Calculated density of states near the Fermi level, maximum zone-centre phonon frequency without LO shift, minimum optical phonon frequency and formation energy of crystals of three elements

The density of states near the Fermi level, maximum zone-centre phonon frequency without LO shift, minimum optical phonon frequency and formation energy of 9 crystals of three elements are listed in the table below. All values were calculated with RPBE in SIESTA 5.4.2.

```
crystal   structure  DOS within 0.2 eV of the Fermi level (states/eV per atom)  max. phonon at Γ, no LO shift (cm⁻¹)  min. optical phonon at Γ (cm⁻¹)  formation energy (eV/atom)
MoSiC2        P-4m2                                                      0.703                                 699.5                           204.16                       0.385
ZrW2Mo         P2/m                                                      0.816                                 253.2                           129.39                       0.088
YMoSi        P4/nmm                                                      0.843                                 329.6                           123.49                      -0.530
Li2AgSn       F-43m                                                      0.282                                 326.8                           117.13                      -0.339
Li3GaIn         R3m                                                      0.216                                 359.9                           104.19                      -0.293
Nb4Cu3Ir     P4/mmm                                                      0.790                                 257.5                            99.21                      -0.073
CdGeN2         P3m1                                                      0.157                                 740.3                            75.13                       0.356
LiLa2Rh2     P4/mbm                                                      0.747                                 301.8                            32.61                      -0.516
Zr4Cu3Ir     P4/mmm                                                      1.039                                 207.4                            20.80                      -0.302
```

Values of the density of states near the Fermi level range from 0.157 states/eV per atom for CdGeN2 to 1.039 states/eV per atom for Zr4Cu3Ir. Across the table, a higher density of states near the Fermi level mostly coincides with a lower maximum zone-centre phonon frequency without LO shift. Counter to the trend, YMoSi shows a maximum zone-centre phonon frequency without LO shift of 329.6 cm⁻¹, which is higher than the 257.5 cm⁻¹ found for Nb4Cu3Ir, even though YMoSi has the higher density of states near the Fermi level (0.843 states/eV per atom against 0.790 states/eV per atom). When the table is divided into the 3 crystals that contain lithium and the others, mean densities of states near the Fermi level of 0.415 states/eV per atom and 0.725 states/eV per atom are found, respectively.